**A table of surface energy, mean nearest-neighbour distance and work function for films that contain molybdenum**

This table gathers surface energy, mean nearest-neighbour distance and work function for 8 films that contain molybdenum. All of them came from r2SCAN calculations run in the unnamed code.

| crystal | crystal structure | film | surface energy (J/m²) | mean nearest-neighbour distance (Å) | work function (eV) |
|---|---|---|---|---|---|
| W3Mo(010) | Cmmm | 6.7 Å | 3.46 | 2.6775 | 4.87 |
| TiMo8(110) | I4/mmm | 13.3 Å | 2.99 | 2.6749 | 4.55 |
| W4Mo3(110) | I4/mmm | 6.7 Å | 3.43 | 2.6708 | 4.79 |
| WMo(001) | Imma | 9.0 Å | 3.30 | 2.6641 | 4.76 |
| Nb4WMo5(110) | P4/mmm | 4.5 Å | 2.86 | 2.6061 | 4.43 |
| WMoN2(10-10) | P-3m1 | 9.8 Å | 2.02 | 2.1126 | 4.29 |
| MoB2(11-20) | P6/mmm | 6.0 Å | 2.20 | 1.9297 | 5.33 |
| MoSiC2(11-20) | P3m1 | 9.4 Å | 2.03 | 1.8921 | 4.54 |

Broadly, the crystals with the higher surface energies were also those with the larger mean nearest-neighbour distances. The tendency did not hold for W4Mo3(110) and TiMo8(110). Although W4Mo3(110) had the higher surface energy, 3.43 J/m² against 2.99 J/m², its mean nearest-neighbour distance was smaller (2.6708 Å against 2.6749 Å).

Among the 5 crystals that contain tungsten, the surface energy averaged 3.01 J/m², against 2.41 J/m² among the rest. Among these crystals, W3Mo(010) had the highest surface energy, at 3.46 J/m², and WMoN2(10-10) the lowest, at 2.02 J/m².